**Calculated elastic constant C33 and density for crystals that contain cadmium**

This table contains calculated values of elastic constant C33 and density for 12 crystals that contain cadmium. The calculations used PET-MAD-S 1.6 and were carried out in UPET.

| crystal | structure | C33 (GPa) | density (g/cm³) |
|---|---|---|---|
| CdHg2Te3 | P3m1 | 59.19 | 7.01 |
| Zn2CdHg3S6 | P3m1 | 109.37 | 6.06 |
| Cd4HgSe5 | I-4m2 | 58.18 | 5.98 |
| CdPbTe2 | P3m1 | 46.29 | 5.84 |
| CdAg2SiSe4 | I-4 | 57.81 | 5.42 |
| MgCd4Te3Se2 | I-4m2 | 49.79 | 5.27 |
| Mg3Zn4CdSe8 | P3m1 | 98.73 | 4.51 |
| Rb4Cd2CS2 | P4/mmm | 36.58 | 3.95 |
| MgZn2CdS4 | P3m1 | 118.84 | 3.78 |
| Ca4Li2CdHg | R-3m | 56.01 | 3.61 |
| Li2CdSiS4 | I-42m | 52.80 | 2.87 |
| Li4CdP2 | R-3m | 108.95 | 2.50 |

Density ranges from 2.50 g/cm³ for Li4CdP2 to 7.01 g/cm³ for CdHg2Te3. From these data, no systematic connection between density and elastic constant C33 can be stated. The 3 crystals that contain lithium have a mean density of 2.99 g/cm³. The others have a mean of 5.31 g/cm³.